For 8 crystals that contain tellurium, the table gives the Grüneisen parameter, shear modulus and elastic constant C13 as PBEsol calculations in VASP yield them.

```
crystal     structure  Grüneisen parameter at 300 K  shear modulus (GPa)  C13 (GPa)
Zn4Te3Se        P-4m2                         0.870                   25       42.9
CdCu2SiTe4      I-42m                         0.856                   23       46.3
InSbTe2          R-3m                         1.714                   23       32.3
Cd2TeS            R3m                         0.591                   15       34.5
CdHgTeSe          R3m                         0.494                   14       31.8
HgCdTe2          P3m1                         0.509                   13       27.6
MgCd2Te3         P3m1                         0.443                   13       27.1
LiGaTe2         I-42d                         0.620                   12       25.9
```

At the top of the range in shear modulus stands Zn4Te3Se with 25 GPa. At the bottom stands LiGaTe2 with 12 GPa. On the whole, the elastic constant C13 grows with the shear modulus: where the shear modulus is higher, the elastic constant C13 is mostly higher too. Zn4Te3Se and CdCu2SiTe4 run against this trend: Zn4Te3Se has the higher shear modulus (25 GPa against 23 GPa), yet its elastic constant C13 is lower, 42.9 GPa against 46.3 GPa.